The mean nearest-neighbour distance and formation energy of 11 crystals that contain niobium were computed with MACE-MPA-0. MACE 0.3.16 was used for all runs, and the table shows the results.

```
crystal,structure,mean nearest-neighbour distance (Å),formation energy (eV/atom)
HfTi2NbO8,P-4m2,1.97,-3.079
KLaHfNbO6,F-43m,2.20,-3.065
Ba3SrNb2O9,P6_3/mmc,2.19,-2.992
Sr2NbBiO6,Amm2,2.05,-2.528
Nb4C3N,Pm-3m,2.24,-0.666
Nb2C,Pbcn,2.19,-0.512
Hf3Nb2Al3,P6_3/mcm,2.78,-0.354
NbWC2,Pmm2,2.21,-0.173
Nb2Co3Ru3,P-4m2,2.66,-0.131
NbMoSiC,Pmm2,2.30,-0.075
NbW4,Fmmm,2.75,-0.045
```

As a tendency, the formation energy is higher in crystals whose mean nearest-neighbour distance is larger. Hf3Nb2Al3 and NbMoSiC break the tendency. With 2.78 Å, Hf3Nb2Al3 has a larger mean nearest-neighbour distance than NbMoSiC, which has 2.30 Å. Yet the formation energy of Hf3Nb2Al3, -0.354 eV/atom, is lower than that of NbMoSiC, -0.075 eV/atom. Likewise, KLaHfNbO6 and Sr2NbBiO6 run against the tendency. For KLaHfNbO6, the mean nearest-neighbour distance is 2.20 Å and the formation energy is -3.065 eV/atom. For Sr2NbBiO6, the values are 2.05 Å and -2.528 eV/atom. So KLaHfNbO6 has the larger mean nearest-neighbour distance but the lower formation energy. The 4 crystals that contain oxygen have a mean formation energy of -2.916 eV/atom. The others have a mean of -0.279 eV/atom. At the top of the range in formation energy is NbW4, with -0.045 eV/atom. At the bottom is HfTi2NbO8, with -3.079 eV/atom.